**Overview of the change in volume per atom, maximum gap near the Fermi level, distance to the site's neighbours and maximum atomic spin moment of point defects in crystals that contain oxygen**

I computed the change in volume per atom, maximum gap near the Fermi level, distance to the site's neighbours and maximum atomic spin moment of 7 point defects in crystals that contain oxygen at the r2SCAN level with the unnamed plane-wave code, and the table below summarizes the values.

| crystal | crystal structure | defect | change in volume (%) | max. gap near the Fermi level (eV) | mean distance to neighbours (Å) | max. spin moment of an atom (μB) |
|---|---|---|---|---|---|---|
| CaWO4 | I4_1/a | 12.5% Bi | 0.6 | 3.9 | 2.45 | 0.176 |
| SiO2 | P4_12_12 | Cd-doped, cell of 24 atoms | 10.4 | 4.8 | 2.11 | 0.493 |
| CaFe2Si4O12 | C2 | N-doped, cell of 38 atoms | -0.3 | 1.1 | 1.72 | 3.973 |
| LaYO3 | R32 | Sr-doped, cell of 30 atoms | 1.7 | 4.4 | 2.54 | 0.139 |
| BeO | wurtzite | 6.25% P | 7.0 | 4.3 | 2.00 | 0.310 |
| Ba2CuO2F | R-3m | Mg-doped, cell of 42 atoms | 0.8 | 1.5 | 1.88 | 0.049 |
| BaAl2O4 | P6_322 | 25% Pb | 8.4 | 2.4 | 2.18 | 0.218 |

Looking at the maximum gaps near the Fermi level and changes in volume per atom together, a larger maximum gap near the Fermi level is mostly accompanied by a larger change in volume per atom. The tendency does not hold for Sr-doped LaYO3 and BaAl2O4 with 25% Pb. The maximum gap near the Fermi level of Sr-doped LaYO3 is larger (4.4 eV, against 2.4 eV for BaAl2O4 with 25% Pb). Its change in volume per atom is smaller (1.7 %, against 8.4 %). The smallest maximum gap near the Fermi level in this set is that of N-doped CaFe2Si4O12 (1.1 eV), and the largest is that of Cd-doped SiO2 (4.8 eV).